### Minimum direct gap and mean nearest-neighbour distance of crystals that contain hafnium

This entry gives minimum direct gap and mean nearest-neighbour distance for 8 crystals that contain hafnium. The values come from HISS calculations in the unnamed plane-wave code. The column for mean atomic mass is not computed. It is taken from the chemical formula.

```
crystal    structure  minimum direct gap (eV)  mean atomic mass (u)  mean nearest-neighbour distance (Å)
BaSrHf2O6       Imm2                    6.393                  67.8                                2.187
Hf2SiGeO8      I-4m2                    8.167                  48.8                                1.744
HfMnIrGe       F-43m                    1.469                 124.6                                2.663
HfZnN2          P3m1                    4.554                  68.0                                2.025
MgHfN2          P3m1                    5.097                  57.7                                2.068
HfGeO4        I4_1/a                    7.539                  52.5                                1.817
HfCdN2          P3m1                    2.952                  79.7                                2.169
HfZn2SiO6         R3                    6.560                  43.3                                1.850
```

There is a tendency here. Crystals with a higher mean atomic mass usually have a smaller minimum direct gap. An example that breaks the trend is BaSrHf2O6, whose mean atomic mass of 67.8 u is higher than the 57.7 u of MgHfN2, but whose minimum direct gap of 6.393 eV is larger than the 5.097 eV of MgHfN2. Mean minimum direct gap: 7.165 eV for the 4 crystals that contain oxygen, 3.518 eV for the rest. Minimum direct gap ranges from 1.469 eV for HfMnIrGe to 8.167 eV for Hf2SiGeO8.